We have now completed PBE+rVV10L calculations in VASP 6.6.1 for 9 sheets that contain selenium, and the table below gives the resulting band gap, ionisation energy and electron affinity for each of them. All calculations start from structures that had previously been relaxed with PBE+D3(BJ).

```
crystal                   form  band gap (eV)  ionisation energy (eV)  electron affinity (eV)
GaSe                  2 layers           1.47                     5.5                    4.04
Bi2TeSe2          single layer           1.16                     5.9                    4.76
As2Se3                3 layers           0.67                     5.2                    4.49
PtSe2     parallel, Se over Pt           0.61                     5.2                    4.55
SnSe2                 4 layers           0.55                     5.9                    5.33
HfSe2                 2 layers           0.39                     5.5                    5.07
Bi2Se3                3 layers           0.37                     5.5                    5.16
ZrSe2                 2 layers           0.24                     5.5                    5.26
PtSeS                 3 layers           0.21                     5.0                    4.80
```

On the whole, crystals with a larger band gap tend to have a smaller electron affinity, although the trend is not without exceptions. The comparison between SnSe2 and PtSeS runs the other way. Although the band gap of SnSe2 is larger, at 0.55 eV against 0.21 eV, its electron affinity is larger, at 5.33 eV against 4.80 eV. Of all the entries, SnSe2 shows the largest electron affinity, namely 5.33 eV, and GaSe the smallest, namely 4.04 eV.